Crystals that contain oxygen: band gap and effective electron mass

Values of band gap and effective electron mass were computed with RPBE in ABINIT 10.8.3 for 9 crystals that contain oxygen. They are listed below. Structural relaxation had been carried out beforehand with PBEsol. The mean atomic mass depends only on the formula and is therefore not a calculated result.

```
crystal     structure  mean atomic mass (u)  band gap (eV)  electron mass (mₑ)
BaSr2O3         P-3m1                  60.1           2.86               0.539
Ba2SrZr3O9       Cmmm                  52.0           3.35               0.506
Zr2HfO6          Immm                  50.8           3.52               0.858
LiTaO3            R3c                  47.2           3.91               1.005
ScZnInO4          R3m                  41.3           2.13               0.287
ZnO         rock salt                  40.7           1.21               0.202
ZnAlInO4          R3m                  38.7           2.13               0.277
Si3SnO8            C2                  27.6           3.70               0.809
YScSi2O7           C2                  27.5           4.91               2.181
```

For most crystals in the table, a larger band gap corresponds to a larger effective electron mass. One exception is Ba2SrZr3O9. Its band gap is larger than that of BaSr2O3 (3.35 eV against 2.86 eV), but its effective electron mass, 0.506 mₑ, is smaller than that of BaSr2O3, 0.539 mₑ.